## Computed Young's modulus, band gap and elastic constant C44 for a set of crystals that contain oxygen

In this example, 8 crystals that contain oxygen are compared. Their Young's modulus, band gap and elastic constant C44 were calculated with PBE, using ABINIT 10.8.3. The mean atomic mass in the table is not a result of the calculations. It follows directly from the formula.

| crystal | Young's modulus (GPa) | mean atomic mass (u) | band gap (eV) | C44 (GPa) |
|---|---|---|---|---|
| BaTaO3 (cubic perovskite) | 237.21 | 73.26 | 0.0 | 77.20 |
| MgSnO3 (cubic perovskite) | 180.88 | 38.20 | 0.8 | 51.66 |
| SrSnO3 (cubic perovskite) | 214.61 | 50.87 | 0.9 | 79.72 |
| HfTiPb2O6 (Fm-3m) | 191.23 | 73.68 | 2.5 | 61.79 |
| Mg4SiSnO8 (F-43m) | 199.47 | 26.57 | 3.0 | 93.76 |
| Ba2LaNbO6 (Fm-3m) | 117.83 | 60.25 | 3.1 | 26.36 |
| Ba2ZrHfO6 (P4/mmm) | 238.92 | 64.04 | 3.3 | 89.05 |
| Sr2ZrHfO6 (P4/mmm) | 234.14 | 54.09 | 3.5 | 77.17 |

In general, the Young's modulus tends to be higher where the elastic constant C44 is higher. This is a tendency, not a strict rule. Not all crystals follow the trend, as Mg4SiSnO8 and BaTaO3 show. The elastic constant C44 is higher for Mg4SiSnO8 (93.76 GPa versus 77.20 GPa), but the Young's modulus of Mg4SiSnO8, 199.47 GPa, is lower than that of BaTaO3, 237.21 GPa.